Computed density of states near the Fermi level, lattice parameter b and formation energy across crystals of space group Pmn2_1

Here are calculated values for 6 crystals of space group Pmn2_1, covering density of states near the Fermi level, lattice parameter b and formation energy, obtained with LDA using the unnamed plane-wave code.

| crystal | DOS within 0.2 eV of the Fermi level (states/eV per atom) | b (Å) | formation energy (eV/atom) |
|---|---|---|---|
| ZrHfC | 0.7 | 5.3770 | −0.6383 |
| NbWCN | 0.1 | 5.6571 | −0.8006 |
| HfWCN | 0.6 | 5.7150 | −0.7708 |
| RuWCN | 0.4 | 5.6718 | −0.0772 |
| VWCN | 0.1 | 5.4411 | −0.8126 |
| TaWCN | 0.1 | 5.6636 | −0.8281 |

In this table the formation energy and the lattice parameter b show no clear relation to each other.